Calculations with PBEsol in the unnamed code gave the density and elastic constant C44 of 7 crystals that contain lead shown in the table.

| crystal | density (g/cm³) | C44 (GPa) |
|---|---|---|
| PtPbTeSe (P4/mmm) | 10.56 | 12.20 |
| Hf2SnPbO6 (P4/mmm) | 9.30 | 64.84 |
| TiSnPb2O6 (P4mm) | 8.54 | 37.87 |
| GePb4Te5 (R-3m) | 8.04 | 48.83 |
| CdPbSe2 (P4/mmm) | 7.81 | 17.69 |
| Ba4PbO5 (I4/m) | 6.96 | 33.15 |
| Sn2PbSe2S (P3m1) | 6.73 | 50.50 |

Density ranges from 6.73 g/cm³ for Sn2PbSe2S to 10.56 g/cm³ for PtPbTeSe. Density and elastic constant C44 show no clear relation in this table.